# Basal-plane Drude plasma energy and c-axis product of resistivity and mean free path of crystals that contain niobium

For 11 crystals that contain niobium we calculated the basal-plane Drude plasma energy and c-axis product of resistivity and mean free path with PBEsol, using GPAW, and the results are collected in the following table. Unlike the other columns, the mean atomic mass is not calculated here but taken from the formula.

```
crystal           mean atomic mass (u)  basal-plane Drude plasma energy (eV)  c-axis product of resistivity and mean free path (×10⁻¹⁶ Ω m²)
NbW2 (P-3m1)                       154                                 7.810                                                            7.97
Nb2Mo3 (R-3m)                       95                                 7.573                                                            7.26
TiTaNb2 (P4mm)                     104                                 7.241                                                            5.48
HfTaNbC3 (I4mm)                     81                                 6.293                                                            8.63
Nb2CuRu (I4/mmm)                    88                                 5.879                                                            7.79
HfNbC2 (R-3m)                       74                                 5.597                                                            9.73
TaNbN2 (P-3m1)                      75                                 4.814                                                           17.27
HfTaNbSi3 (I4mm)                    89                                 4.747                                                           10.24
NbVBC (R3m)                         42                                 4.238                                                           10.65
NbMoSiC (P3m1)                      57                                 3.593                                                           11.42
HfNbN (P3m1)                        95                                 2.469                                                           26.30
```

The highest basal-plane Drude plasma energy belongs to NbW2 (7.810 eV). The lowest basal-plane Drude plasma energy belongs to HfNbN (2.469 eV). The c-axis product of resistivity and mean free path and the basal-plane Drude plasma energy mostly move in opposite directions here. Not every pair fits. NbW2 has a c-axis product of resistivity and mean free path of 7.97 ×10⁻¹⁶ Ω m² and TiTaNb2 one of 5.48 ×10⁻¹⁶ Ω m², so the c-axis product of resistivity and mean free path of NbW2 is larger, but the basal-plane Drude plasma energy of NbW2 is higher: 7.810 eV, compared with 7.241 eV for TiTaNb2.